**Films that contain tin and their ionisation energy, band gap and electron affinity**

Below, 8 films that contain tin are listed together with their ionisation energy, band gap and electron affinity. All values were obtained from calculations with PW91 in GPAW. Prior to these calculations, the structures were relaxed with PBEsol.

```
crystal          crystal structure                     film  ionisation energy (eV)  band gap (eV)  electron affinity (eV)
SnPb2TeSe2(010)               Immm                   13.1 Å                     3.9           0.44                    3.47
Si5Sn(010)                    Imm2         17.8 Å, H-capped                     4.3           0.52                    3.82
SnO2(001)                   rutile                    9.6 Å                     6.6           0.67                    5.96
GeSnO4(010)                   Cmmm                    9.8 Å                     7.1           0.87                    6.21
Si3Ge2Sn(010)                 Imm2          8.1 Å, H-capped                     4.5           0.89                    3.59
Si3GeSn2(100)                 Imm2          8.2 Å, H-capped                     4.5           0.99                    3.48
SnSiO4(010)                   Cmmm                   16.1 Å                     7.0           1.36                    5.68
MgZn2SnO4(010)                   –  11 Å, Sn at the surface                     5.4           2.12                    3.28
```

A general tendency is observed for the ionisation energy and the electron affinity to rise together. An exception is formed by MgZn2SnO4(010) and Si5Sn(010): MgZn2SnO4(010) has the higher ionisation energy (5.4 eV against 4.3 eV), yet its electron affinity is smaller (3.28 eV against 3.82 eV).